# Density, density of states near the Fermi level and volume per atom across crystals of three elements

Calculations with PBEsol in GPAW gave the density, density of states near the Fermi level and volume per atom listed here. The table holds 9 crystals of three elements.

```
crystal            density (g/cm³)  DOS within 0.2 eV of the Fermi level (states/eV per atom)  volume per atom (Å³)
Li3GaIn (R3m)                 4.08                                                      0.201                 16.71
CaLaCd2 (Heusler)             6.03                                                      0.705                 27.81
Al2CoAg (P4mm)                6.49                                                      0.447                 14.11
Co2IN (P-4m2)                 6.97                                                      1.159                 15.41
LaCuO3 (R-3c)                 7.30                                                      0.278                 11.39
SiPbBi2 (R3m)                 8.02                                                      0.419                 33.81
ZrCuSn2 (P4/nmm)              8.36                                                      0.484                 19.47
HfMo2N3 (P-3m1)              11.00                                                      0.503                 10.37
TaIr2W (P4/mmm)              20.53                                                      0.630                 15.15
```

Is density related to density of states near the Fermi level in this table? Not in any clear way. The density of states near the Fermi level ranges from 0.201 states/eV per atom for Li3GaIn to 1.159 states/eV per atom for Co2IN.